Calculated surface energy, minimum direct gap and electron affinity of films with (010) faces

The following table summarises surface energy, minimum direct gap and electron affinity for 8 films with (010) faces. The values were computed in the unnamed plane-wave code at the PBEsol level.

| crystal | crystal structure | film | surface energy (J/m²) | minimum direct gap (eV) | electron affinity (eV) |
|---|---|---|---|---|---|
| Cu2SiSe3(010) | Cc | 17.4 Å | 0.389 | 0.7 | 4.811 |
| TlAgSe(010) | Pnma | 9.2 Å | 0.330 | 1.1 | 3.738 |
| RbTlTe(010) | Pnma | 10.2 Å | 0.208 | 1.3 | 2.505 |
| MgZnCdO3(010) | Cm | 6.6 Å | 1.041 | 1.5 | 4.278 |
| YS2(010) | C2/m | 6.4 Å | 0.798 | 1.6 | 3.113 |
| TiSiN2O(010) | Cc | 8.7 Å | 1.593 | 1.8 | 3.358 |
| Si2N2O(010) | Cmc2_1 | 5.5 Å | 2.157 | 2.8 | 3.763 |
| YNbO4(010) | C2/c | 5.5 Å | 1.289 | 4.0 | 3.062 |

For Si2N2O(010), a surface energy of 2.157 J/m² is obtained, the highest in the table. The lowest, 0.208 J/m², is obtained for RbTlTe(010). The surface energy and the minimum direct gap tend to rise together, with a higher surface energy usually accompanied by a larger minimum direct gap. An exception is seen for Cu2SiSe3(010) and RbTlTe(010): Cu2SiSe3(010) has the higher surface energy of the two (0.389 J/m² against 0.208 J/m²), yet its minimum direct gap is smaller (0.7 eV against 1.3 eV).